## Calculated maximum atomic spin moment and density of states near the Fermi level of point defects in crystals that contain vanadium

This table holds calculated maximum atomic spin moment and density of states near the Fermi level for 13 point defects in crystals that contain vanadium. The method is r2SCAN, the unnamed program. Relaxation of the structures was done separately, with PBE.

| crystal | crystal structure | defect | max. spin moment of an atom (μB) | DOS within 0.4 eV of the Fermi level (states/eV per atom) |
|---|---|---|---|---|
| TiVO4 | Pc | Ti vacancy, cell of 35 atoms | 0.7 | 0.14 |
| NbVN2 | Pmm2 | N vacancy (next to 2 Nb and 4 V), cell of 31 atoms | 0.3 | 0.23 |
| Ca3VAs2C | P-6m2 | As-on-C antisite, cell of 28 atoms | 1.6 | 0.56 |
| TiVW2O8 | Immm | V-on-W antisite, cell of 36 atoms | 1.6 | 0.27 |
| Ti2VWO8 | Cmm2 | O vacancy (site 1 of 4), cell of 23 atoms | 1.6 | 0.30 |
| TiTaV2C4 | P2/c | 12.5% Cr | 1.9 | 0.39 |
| ScTa2V | Pmm2 | Nb-doped, cell of 32 atoms | 2.1 | 1.14 |
| Hf2TiVN4 | P2/m | Sn-doped, cell of 32 atoms | 1.8 | 0.31 |
| V3Co2NiSi3 | P3m1 | Mn-doped, cell of 36 atoms | 0.7 | 0.37 |
| TiV3O8 | Cmmm | N-doped, cell of 24 atoms | 1.1 | 0.26 |
| Ta2NbVN4 | Cm | Ta vacancy (site 1 of 2), cell of 23 atoms | 1.0 | 0.22 |
| V3Al3C4O4 | Pm | 12.5% F | 1.3 | 0.20 |
| VPt3 | Cu3Au type | W-doped, cell of 32 atoms | 1.8 | 0.79 |

Density of states near the Fermi level and maximum atomic spin moment tend to rise together, with a higher density of states near the Fermi level mostly paired with a larger maximum atomic spin moment. Mn-doped V3Co2NiSi3 and V3Al3C4O4 with 12.5% F run against this: Mn-doped V3Co2NiSi3 has the higher density of states near the Fermi level (0.37 states/eV per atom against 0.20 states/eV per atom), yet its maximum atomic spin moment is smaller (0.7 μB against 1.3 μB). Of all entries, Nb-doped ScTa2V has the highest density of states near the Fermi level (1.14 states/eV per atom) and the Ti vacancy in TiVO4 the lowest (0.14 states/eV per atom).